For this exercise we took 16 point defects in crystals that contain arsenic and calculated their distance to the site's neighbours, change in volume per atom and density of states near the Fermi level with r2SCAN, using the unnamed code. The results are in the table.

| crystal | crystal structure | defect | mean distance to neighbours (Å) | change in volume (%) | DOS within 0.4 eV of the Fermi level (states/eV per atom) |
|---|---|---|---|---|---|
| Ga5AsP2N2 | R3m | C-doped, cell of 30 atoms | 2.0679 | -0.3 | 0.1 |
| Cu3AsSe4 | I-42m | Ni-doped, cell of 32 atoms | 2.2908 | -0.4 | 0.4 |
| BaCu2As2 | I4/mmm | Pd-doped, cell of 25 atoms | 2.4998 | 0.8 | 0.5 |
| VCrAs2 | Pmc2_1 | 12.5% P | 2.5286 | -1.5 | 0.7 |
| GaInSbAs | R3m | Ge-doped, cell of 28 atoms | 2.5402 | -2.0 | 0.1 |
| Fe2As | P4/nmm | Mn-doped, cell of 24 atoms | 2.5933 | -0.4 | 0.6 |
| TaNb3AsP3 | Cm | Ge-doped, cell of 24 atoms | 2.5990 | 0.9 | 0.3 |
| Ta2AsP | Imm2 | 5.56% Hf | 2.6124 | 0.7 | 0.2 |
| ScIrAs | P-62m | 16.7% S | 2.6208 | 0.2 | 0.4 |
| ZrAs | P6_3/mmc | Si-doped, cell of 32 atoms | 2.6311 | -0.1 | 0.3 |
| Ti4As3 | I-43d | V-doped, cell of 28 atoms | 2.6918 | -0.6 | 0.8 |
| In8As5N3 | I-4m2 | Sb-doped, cell of 32 atoms | 2.7066 | 1.6 | 0.2 |
| AlAs | NiAs type | Sn-doped, cell of 36 atoms | 2.7375 | 1.9 | 0.2 |
| ZrHfSbAs | P6_3mc | Ta-doped, cell of 32 atoms | 2.7723 | -0.8 | 0.3 |
| In7Sb2As5 | C2/m | S-doped, cell of 28 atoms | 2.8417 | -1.7 | 0.4 |
| InAs | rock salt | Pb-doped, cell of 32 atoms | 2.9505 | 1.0 | 0.5 |

We looked for a trend between the distance to the site's neighbours and the change in volume per atom and did not find one in this table. Looking down the distance to the site's neighbours column, we found the largest value for Pb-doped InAs (2.9505 Å) and the smallest for C-doped Ga5AsP2N2 (2.0679 Å).